# Crystals that contain chromium: maximum atomic spin moments

For 7 crystals that contain chromium, we calculated the maximum atomic spin moments with PBE in CP2K 2026.2, and the results are collected in the table below. The crystal structures used here had previously been relaxed with PBEsol. From the formula alone, the mean atomic mass is fixed, so it is not a computed result.

| crystal | structure | mean atomic mass (u) | max. spin moment of an atom (μB) |
|---|---|---|---|
| Sr2ZrCrO6 | P4/mmm | 41 | 2.070 |
| LaCrO3 | cubic perovskite | 48 | 2.816 |
| CrO2 | fluorite | 28 | 2.393 |
| MgCrSi | C2 | 35 | 0.725 |
| Cr6As5P | R32 | 60 | 2.762 |
| CrFeTe2 | P-3m1 | 91 | 3.593 |
| Zr3CrN4 | Pm-3m | 48 | 3.417 |

The maximum atomic spin moment ranges from 0.725 μB for MgCrSi to 3.593 μB for CrFeTe2. Across the table, mean atomic mass and maximum atomic spin moment broadly rise together. For Cr6As5P and Zr3CrN4, the trend does not hold: the mean atomic mass is 60 u for Cr6As5P and 48 u for Zr3CrN4, whereas the maximum atomic spin moment is 2.762 μB and 3.417 μB, respectively, so the maximum atomic spin moment of Cr6As5P is smaller.